Calculations with PBEsol in VASP 6.6.1 gave the formation energy, extinction coefficient at 589 nm and volume per atom shown below for 7 crystals that contain tungsten. The mean atomic mass is given for reference. It comes from the formula, not from the calculations.

```
crystal	structure	formation energy (eV/atom)	extinction coefficient at 589 nm	mean atomic mass (u)	volume per atom (Å³)
CdWSe4	Pnc2	-0.1744	2.7	102.02	22.60
ZnWSe4	Pnc2	-0.1921	2.9	94.18	20.91
W2Mo4Si3	C2	0.3686	3.1	92.86	17.35
CaWSe4	I4_1/a	-0.6211	1.4	89.97	26.87
BaW2O6	P-31m	-2.3160	0.0	66.78	15.28
CaWS4	I4_1/a	-0.8845	1.3	58.69	23.36
CaWO4	I4_1/a	-2.7002	0.0	47.99	12.84
```

The extinction coefficient at 589 nm increases steadily down the group in the series CaWO4 0.0, CaWS4 1.3, CaWSe4 1.4. Crystals with a higher formation energy mostly have a higher extinction coefficient at 589 nm as well. The tendency does not hold for CdWSe4 and ZnWSe4. Although CdWSe4 has the higher formation energy, −0.1744 eV/atom against −0.1921 eV/atom, its extinction coefficient at 589 nm of 2.7 is lower than the 2.9 of ZnWSe4. Mean extinction coefficient at 589 nm: 0.9 for the 3 crystals that contain calcium, 2.2 for the rest.